We tabulate the minimum direct gap and formation energy for 11 crystals of space group P4mm. Every entry was calculated. The method is PBEsol, and the program is the unnamed code.

| crystal | minimum direct gap (eV) | formation energy (eV/atom) |
|---|---|---|
| SrCd2AsP | 0.7 | −0.4703 |
| SrMg2AsP | 1.6 | −0.8249 |
| Cs2Pb2Br3Cl3 | 1.5 | −1.4730 |
| ZrGeO3 | 2.2 | −2.2956 |
| Th2PIO2 | 0.4 | −2.5902 |
| KLaTaInO6 | 2.3 | −2.6179 |
| SrTi2PbO6 | 2.4 | −2.8140 |
| MgZrO3 | 2.6 | −2.8306 |
| SrHf2PbO6 | 3.4 | −2.9665 |
| KLaScTaO6 | 2.0 | −3.1593 |
| CaTiO3 | 2.9 | −3.1992 |

- The highest formation energy belongs to SrCd2AsP, with −0.4703 eV/atom. The lowest belongs to CaTiO3, with −3.1992 eV/atom.
- The formation energy mostly falls as the minimum direct gap grows. A few crystals may break this pattern.
- Compare SrMg2AsP with Th2PIO2. The minimum direct gap is larger for SrMg2AsP, at 1.6 eV against 0.4 eV. The formation energy of SrMg2AsP, −0.8249 eV/atom, is nevertheless higher than that of Th2PIO2, −2.5902 eV/atom.
- The mean formation energy is −2.8092 eV/atom for the 8 crystals that contain oxygen. It is −0.9227 eV/atom for the others.